We report the density and band gap of 12 crystals that contain magnesium. Every value results from a calculation with LAK in VASP.

| crystal | density (g/cm³) | band gap (eV) |
|---|---|---|
| Mg2Pb (CdI2 type) | 5.35 | 0.000 |
| Mg2Pb (antifluorite) | 5.02 | 0.000 |
| Mg6Te5Se (C2/m) | 4.59 | 1.000 |
| BaMgSi (P4/nmm) | 3.67 | 0.000 |
| MgMn (CsCl type) | 3.61 | 0.000 |
| Mg5Te3Se2 (I-4m2) | 3.52 | 2.858 |
| Mg2TeSe (R3m) | 3.48 | 2.558 |
| LiMgN (half-Heusler) | 2.47 | 3.324 |
| MgSc (CsCl type) | 2.43 | 0.000 |
| KMgP (P4/nmm) | 2.12 | 2.640 |
| CaMg2 (I4/mmm) | 1.75 | 0.000 |
| LiMg (P-6m2) | 1.20 | 0.000 |

In this set, the band gap does not follow the density in any evident way. LiMgN and MgSc show that a similar density (2.47 g/cm³, 2.43 g/cm³) does not imply a similar band gap (3.324 eV, 0.000 eV). With 5.35 g/cm³, Mg2Pb (CdI2 type) reaches the highest density of the set. LiMg marks the other end with 1.20 g/cm³.